Calculated defect formation energy and maximum gap near the Fermi level for silicon vacancies

For 10 silicon vacancies, the defect formation energy and maximum gap near the Fermi level given here come from r2SCAN calculations run in VASP.

| crystal | crystal structure | defect | defect formation energy (eV) | max. gap near the Fermi level (eV) |
|---|---|---|---|---|
| BaSi2 | P4_332 | Si vacancy, cell of 47 atoms | 0.4 | 0.24 |
| Si7Ge4Sn | Cm | Si vacancy (site 3 of 7), cell of 23 atoms | 2.4 | 0.21 |
| GaCuSiSe4 | I-4 | Si vacancy, cell of 34 atoms | 2.7 | 1.20 |
| Si7SnC8 | Pm | Si vacancy (site 5 of 7), cell of 31 atoms | 6.7 | 1.23 |
| SiSnC2 | P-4m2 | Si vacancy, cell of 31 atoms | 7.3 | 0.47 |
| ZrSi5N8 | I-4 | Si vacancy (site 1 of 2), cell of 27 atoms | 8.0 | 1.06 |
| LaTaSi2O8 | I-4m2 | Si vacancy (site 2 of 2), cell of 47 atoms | 9.1 | 2.58 |
| Ge2SiN4 | Cc | Si vacancy, cell of 27 atoms | 10.1 | 1.48 |
| Mg2SiGeN4 | I-4 | Si vacancy, cell of 39 atoms | 11.3 | 1.88 |
| TiSiO4 | F-43m | Si vacancy, cell of 23 atoms | 17.7 | 3.62 |

The Si vacancy in TiSiO4 has the largest maximum gap near the Fermi level in the table (3.62 eV), and the Si vacancy in Si7Ge4Sn has the smallest maximum gap near the Fermi level (0.21 eV). The maximum gap near the Fermi level tends to follow the defect formation energy: a higher defect formation energy usually comes with a larger maximum gap near the Fermi level. The tendency does not hold for the Si vacancy in SiSnC2 and the Si vacancy in GaCuSiSe4. With a higher defect formation energy (7.3 eV against 2.7 eV), the Si vacancy in SiSnC2 still has a smaller maximum gap near the Fermi level (0.47 eV against 1.20 eV).